## Band gap and electron affinity in a set of films with (11-20) faces

What follows is a table of band gap and electron affinity for 9 films with (11-20) faces, computed with LDA in Quantum ESPRESSO. Structures came from an earlier relaxation with PBE.

```json
[
  {"crystal": "Rb2PdC2(11-20)", "crystal structure": "P-3m1", "film": "10.9 Å", "band gap (eV)": 1.14, "electron affinity (eV)": 1.53},
  {"crystal": "Cs2O(11-20)", "crystal structure": "R-3m", "film": "8.5 Å", "band gap (eV)": 0.61, "electron affinity (eV)": 1.73},
  {"crystal": "Ba2SO(11-20)", "crystal structure": "P3m1", "film": "6.9 Å", "band gap (eV)": 1.96, "electron affinity (eV)": 2.08},
  {"crystal": "BN(11-20)", "crystal structure": "wurtzite", "film": "7.7 Å", "band gap (eV)": 3.84, "electron affinity (eV)": 3.10},
  {"crystal": "NaAuTe(11-20)", "crystal structure": "P6_3/mmc", "film": "9.4 Å", "band gap (eV)": 1.83, "electron affinity (eV)": 3.51},
  {"crystal": "GaInSb2(11-20)", "crystal structure": "P3m1", "film": "9.1 Å", "band gap (eV)": 0.87, "electron affinity (eV)": 4.11},
  {"crystal": "Cd2TeS(11-20)", "crystal structure": "–", "film": "8 Å, Te at the surface", "band gap (eV)": 1.64, "electron affinity (eV)": 4.23},
  {"crystal": "Cd2AsCl(11-20)", "crystal structure": "P3m1", "film": "9.0 Å", "band gap (eV)": 0.66, "electron affinity (eV)": 4.74},
  {"crystal": "Cd2SeS(11-20)", "crystal structure": "R3m", "film": "8.6 Å", "band gap (eV)": 1.32, "electron affinity (eV)": 4.74}
]
```

In this table, electron affinity and band gap don't appear to be related in any clear way.